The table lists 6 sheets that contain nitrogen with their ionisation energy and energy above the bulk. All values were calculated with LDA in CP2K.

| crystal | form | ionisation energy (eV) | energy above the bulk (J/m²) |
|---|---|---|---|
| BiSbN2F2 | 2 layers | 6.9 | 0.421 |
| ZrNCl | 3 layers | 6.8 | 0.149 |
| ZrBrN | 3 layers | 6.7 | 0.150 |
| B4PN3 | 2 layers | 6.2 | 0.200 |
| BN | 3 layers | 6.1 | 0.187 |
| FeTe2C2N2 | single layer | 4.4 | 0.173 |

The energy above the bulk and the ionisation energy show no clear relation in this table. The ionisation energy ranges from 4.4 eV for FeTe2C2N2 to 6.9 eV for BiSbN2F2.